**Crystals of space group C2/m: transverse speed of sound and net spin moment per atom**

This table gives calculated values of the transverse speed of sound and net spin moment per atom for 7 crystals of space group C2/m, obtained with PBEsol in the unnamed code.

```json
[
  {"crystal": "GdGa3O6", "transverse speed of sound (km/s)": 3.106, "net moment per atom (μB)": 0.70},
  {"crystal": "Mg2VO3", "transverse speed of sound (km/s)": 5.182, "net moment per atom (μB)": 0.00},
  {"crystal": "Ti2Co3Pt2Ir", "transverse speed of sound (km/s)": 3.156, "net moment per atom (μB)": 0.28},
  {"crystal": "MnRu5Sn6", "transverse speed of sound (km/s)": 2.675, "net moment per atom (μB)": 0.41},
  {"crystal": "GdGaO3", "transverse speed of sound (km/s)": 2.823, "net moment per atom (μB)": 1.40},
  {"crystal": "FeRu5Sn6", "transverse speed of sound (km/s)": 2.603, "net moment per atom (μB)": 0.37},
  {"crystal": "Al2NiS4", "transverse speed of sound (km/s)": 3.496, "net moment per atom (μB)": 0.00}
]
```

There is a general tendency for the net spin moment per atom to be smaller where the transverse speed of sound is higher. GdGa3O6 and FeRu5Sn6 run against this tendency. Although the transverse speed of sound of GdGa3O6 is higher, 3.106 km/s as against 2.603 km/s, its net spin moment per atom (0.70 μB) is larger than that of FeRu5Sn6 (0.37 μB). Of the crystals in the table, 3 contain oxygen. Their mean net spin moment per atom is 0.70 μB, against 0.27 μB for the remaining crystals.